**Mean nearest-neighbour distances for a set of crystals of two elements**

The table covers 12 crystals of two elements. Their mean nearest-neighbour distances were not measured but calculated, using MACE-MPA-0 as implemented in MACE. The column of mean atomic mass was derived from the chemical formula alone and was not calculated.

| crystal | structure | mean nearest-neighbour distance (Å) | mean atomic mass (u) |
|---|---|---|---|
| Hf2W | Fmmm | 2.791 | 180.27 |
| W4Mo | C2/m | 2.744 | 166.26 |
| NbRe | Cmmm | 2.734 | 139.56 |
| GaAu | P4/nmm | 2.610 | 133.35 |
| Rb2Se | antifluorite | 3.547 | 83.30 |
| SiGe7 | P-4m2 | 2.453 | 67.06 |
| Ni4Mo | I4/m | 2.541 | 66.14 |
| YSi | Cmcm | 2.741 | 58.50 |
| FeNi5 | Pmmm | 2.493 | 58.22 |
| ZrS2 | I4_1/amd | 2.557 | 51.78 |
| NiO2 | Fd-3m | 1.882 | 30.23 |
| Si3C13 | P3m1 | 1.646 | 15.02 |

A larger mean nearest-neighbour distance tended to go with a higher mean atomic mass in this table. ZrS2 and SiGe7 did not fit this. The mean nearest-neighbour distance of ZrS2 was larger (2.557 Å against 2.453 Å), but its mean atomic mass, 51.78 u, was lower than the 67.06 u of SiGe7.